In this table you will find 18 films that contain platinum. I computed their work function and density of states near the Fermi level with r2SCAN, running VASP. The geometries used here come from an earlier relaxation with PBE, which is a different method.

```
crystal          crystal structure                     film  work function (eV)  DOS within 0.2 eV of the Fermi level (states/eV per atom)
NiPtSi2(100)                Pmn2_1                   10.6 Å               4.962                                                       0.34
Al4CuPt(110)                  Cmme                    8.9 Å               4.561                                                       0.39
PtIrSi2(010)                P2_1/m                    5.4 Å               4.892                                                       0.41
NiPtSiGe(100)                 P2_1                   14.6 Å               4.780                                                       0.42
Pt3PbSb2(10-10)                  –  11 Å, Pb at the surface               3.939                                                       0.45
NbAl3Pt2(110)               Pmc2_1                    7.4 Å               4.586                                                       0.47
TiPtSi2(010)                     –   9 Å, Si at the surface               4.844                                                       0.49
HfPtSi2(010)                Pmc2_1                   20.4 Å               3.534                                                       0.50
HgPtPb4(100)                  I422                   11.3 Å               3.914                                                       0.51
TiPtSiGe(010)               Pmc2_1                    6.5 Å               4.798                                                       0.52
LaPtGe(110)                 I4_1md                    4.6 Å               3.041                                                       0.53
PtTeS(11-20)                  P3m1                    7.7 Å               5.173                                                       0.62
MnPtSb(110)           half-Heusler                    4.4 Å               4.493                                                       0.70
CoNiPt2(110)                  Pmmm                    8.7 Å               5.078                                                       0.85
BaPtSb(11-20)                P-6m2                    4.6 Å               3.589                                                       0.86
ScPt3(111)              Cu3Au type                    6.9 Å               4.892                                                       0.88
Fe3Pt(111)              Cu3Au type                    6.5 Å               4.878                                                       1.10
VPt2(010)                     Immm                    5.7 Å               4.665                                                       1.31
```

A plot of density of states near the Fermi level against work function for these crystals would show no clear trend.